## Films that contain boron: band gap, electron affinity and ionisation energy

The following table contains calculated values of the band gap, electron affinity and ionisation energy for 6 films that contain boron. The calculations were carried out in VASP with PBE. Prior to these calculations, all structures were relaxed with PBEsol.

```
crystal,crystal structure,film,band gap (eV),electron affinity (eV),ionisation energy (eV)
BP(110),zinc blende,20.8 Å,0.346,5.11,5.458
BAs(110),zinc blende,6.7 Å,0.414,4.80,5.218
Al2B3As5(11-20),R3m,7.2 Å,0.590,4.48,5.072
AlBPN(010),Cm,6.1 Å,1.232,3.71,4.945
AlBN2(100),Pmn2_1,4.2 Å,2.235,2.98,5.219
BN(11-20),wurtzite,6.4 Å,3.605,2.86,6.466
```

The order of the crystals by band gap is the exact reverse of their order by electron affinity, without exception. The 3 crystals that contain nitrogen have a mean band gap of 2.357 eV, the others one of 0.450 eV. The smallest band gap is obtained for BP(110), with 0.346 eV, and the largest for BN(11-20), with 3.605 eV.